# Calculated values: density of states near the Fermi level and substitution energy of point defects in crystals that contain gallium

Below are 7 point defects in crystals that contain gallium with their density of states near the Fermi level and substitution energy. The values come from calculations with PBEsol, run in GPAW.

```
crystal    crystal structure                                                               defect  DOS within 0.4 eV of the Fermi level (states/eV per atom)  substitution energy (eV)
Ga4Ru3                  C2/m  Hg-doped, −0.5% biaxial strain in the (100) plane, cell of 35 atoms                                                        0.7                     1.057
GaCo               CsCl type                                           Cd-doped, cell of 32 atoms                                                        0.6                     1.379
LiGaPdCl6              P-31c                                           Ge-doped, cell of 36 atoms                                                        0.5                     0.846
Al7Ga                   Cmmm                                           Zn-doped, cell of 32 atoms                                                        0.4                     0.063
Ga2FeS4                    –                                    Sb-doped, sheet, cell of 28 atoms                                                        0.4                     0.678
Li3Ga2Ag3              P-6m2                                           In-doped, cell of 24 atoms                                                        0.3                    −0.069
GaBSb2                   R3m                                           Se-doped, cell of 28 atoms                                                        0.2                     0.795
```

The density of states near the Fermi level and the substitution energy tend to go together. A higher density of states near the Fermi level usually comes with a higher substitution energy. Not every pair fits. For Zn-doped Al7Ga the density of states near the Fermi level is 0.4 states/eV per atom, for Se-doped GaBSb2 it is 0.2 states/eV per atom, so Zn-doped Al7Ga has the higher density of states near the Fermi level. Its substitution energy, 0.063 eV, is still lower than that of Se-doped GaBSb2, 0.795 eV. The defects carry no charge. Atoms are exchanged with the pure elements in the energies given.